Mean nearest-neighbour distance, effective electron mass and ionisation energy of sheets that contain selenium

This section looks at 8 sheets that contain selenium. For each of them, the mean nearest-neighbour distance, effective electron mass and ionisation energy were calculated with PBE+D3(BJ), using VASP 6.6.1.

```
crystal,form,mean nearest-neighbour distance (Å),electron mass (mₑ),ionisation energy (eV)
Sn2SeS3,single layer,2.61,0.36,6.44
SnSe2,3 layers,2.73,0.45,5.90
ZrSeS,3 layers,2.60,0.43,5.77
HfSeS,3 layers,2.58,0.39,5.67
Zr2Se3S,single layer,2.62,0.36,5.60
HgSnSe2,4 layers,2.65,0.22,5.41
Sb2TeSe2,2 layers,2.91,0.11,5.09
WSe2,2 layers,2.54,0.53,4.93
```

Sn2SeS3 has the highest ionisation energy in the table (6.44 eV), while the lowest ionisation energy belongs to WSe2 (4.93 eV). No clear tendency links the effective electron mass to the ionisation energy in these results. The mean ionisation energy is 5.87 eV for the 4 crystals that contain sulfur and 5.33 eV for the others.